# Summary of mean nearest-neighbour distance and density for crystals that contain selenium

Calculations with PBEsol in ABINIT 10.8.3 gave the mean nearest-neighbour distance and density listed here for 7 crystals that contain selenium. The mean atomic mass came from the formula, not from the calculations.

```
crystal              mean atomic mass (u)  mean nearest-neighbour distance (Å)  density (g/cm³)
BeSe (zinc blende)                  43.99                               2.2217            4.327
Sc2GaInSe6 (P-6m2)                  74.83                               2.6168            4.934
Zn2Cd2TeSe2S (P3m1)                 84.15                               2.4895            5.438
Ta2Se5 (Pmmn)                      108.11                               2.3789            5.793
Ga2Se3 (R-3c)                       75.27                               2.5272            5.875
HgCdSe2 (P3m1)                     117.74                               2.6443            6.839
Hg3Te2Se (I-4m2)                   155.99                               2.7518            7.912
```

For mean nearest-neighbour distance, the extremes were Hg3Te2Se at 2.7518 Å and BeSe at 2.2217 Å. As a tendency, crystals with a higher density also showed a larger mean nearest-neighbour distance. A counterexample was Ta2Se5 compared with Sc2GaInSe6. Its density of 5.793 g/cm³ exceeded the 4.934 g/cm³ of Sc2GaInSe6, but its mean nearest-neighbour distance of 2.3789 Å was smaller than the 2.6168 Å of Sc2GaInSe6.